# Comparing mean nearest-neighbour distance, elastic constant C12, elastic constant C13 and elastic constant C44 across crystals of three elements

For this part of the report we calculated the mean nearest-neighbour distance, elastic constant C12, elastic constant C13 and elastic constant C44 of 9 crystals of three elements using SevenNet-0 in SevenNet, and the results are collected in the table.

| crystal | mean nearest-neighbour distance (Å) | C12 (GPa) | C13 (GPa) | C44 (GPa) |
|---|---|---|---|---|
| Zn2In2O5 (P6_3/mmc) | 2.042 | 144.9 | 84.2 | 38.29 |
| Al2CuPt (P4/mmm) | 2.650 | 118.6 | 126.5 | 27.27 |
| Al2GeSe (I-42d) | 2.480 | 46.0 | 38.6 | 20.33 |
| Al4Ni5Cu3 (P3m1) | 2.448 | 131.8 | 105.7 | 27.31 |
| Cd2SeS (R-3m) | 2.800 | 50.6 | 48.5 | 21.85 |
| YScN2 (P4/mmm) | 2.368 | 121.4 | 121.5 | 101.99 |
| Co2RuSi6 (P-3m1) | 2.324 | 152.1 | 167.4 | 29.11 |
| Hf3Ge3N8 (P-6) | 1.917 | 136.4 | 95.7 | 34.50 |
| MgZn3Se4 (P3m1) | 2.497 | 42.9 | 33.5 | 17.79 |

Crystals with a larger mean nearest-neighbour distance mostly have a lower elastic constant C12. This does not hold for Al2CuPt and Al2GeSe, though: the mean nearest-neighbour distance of Al2CuPt is larger (2.650 Å compared with 2.480 Å), yet its elastic constant C12 is higher than that of Al2GeSe (118.6 GPa compared with 46.0 GPa). If we only looked at the mean nearest-neighbour distance, Al2GeSe and Al4Ni5Cu3 would seem alike (2.480 Å and 2.448 Å), but the elastic constant C12 separates them clearly (46.0 GPa against 131.8 GPa). Of all the crystals in the table, Cd2SeS has the largest mean nearest-neighbour distance (2.800 Å) and Hf3Ge3N8 the smallest (1.917 Å).